The table lists the surface energy and mean nearest-neighbour distance of 19 films that contain oxygen, calculated with SevenNet-0+D3(BJ) in SevenNet.

```
crystal	crystal structure	film	surface energy (J/m²)	mean nearest-neighbour distance (Å)
LiAlO2(11-20)	R-3m	9.8 Å	2.406	1.90
Al2O3(0001)	R-3c	6.5 Å	1.948	1.78
SnO2(001)	rutile	6.4 Å	1.877	2.00
SiGeO4(001)	P2_1/c	9.4 Å	1.858	1.74
AlGaO3(11-20)	R3c	7.3 Å	1.824	1.85
ZrSO(001)	P2_13	8.5 Å	1.635	2.18
MgO(10-10)	wurtzite	14.3 Å	1.631	1.94
NaRhO2(11-20)	R-3m	9.4 Å	1.484	2.10
Sr3Ca2O5(010)	C2/m	7.0 Å	1.349	2.31
GaInO3(0001)	R-3	14.1 Å	1.332	2.00
ZrGeO4(010)	Cmmm	13.5 Å	1.230	1.94
ZnO(110)	zinc blende	4.8 Å	1.178	1.91
Gd2O3(0001)	P-3m1	5.8 Å	1.113	2.31
InCuO2(11-20)	P6_3/mmc	8.2 Å	1.014	1.91
SiO2(001)	C2/c	3.4 Å	0.943	1.68
LaOF(110)	half-Heusler	8.2 Å	0.853	2.34
Bi2SeO2(101)	I4/mmm	3.7 Å	0.626	2.31
AgReO4(001)	I4_1/a	8.7 Å	0.383	1.89
KBrO3(11-20)	R3m	5.9 Å	0.258	1.89
```

LiAlO2(11-20) had the highest surface energy in the table (2.406 J/m²), and KBrO3(11-20) had the lowest surface energy (0.258 J/m²). In these results, surface energy and mean nearest-neighbour distance did not appear to be related in any clear way. Of the entries, 3 contain aluminium. Their mean surface energy was 2.059 J/m², compared with 1.173 J/m² for the others.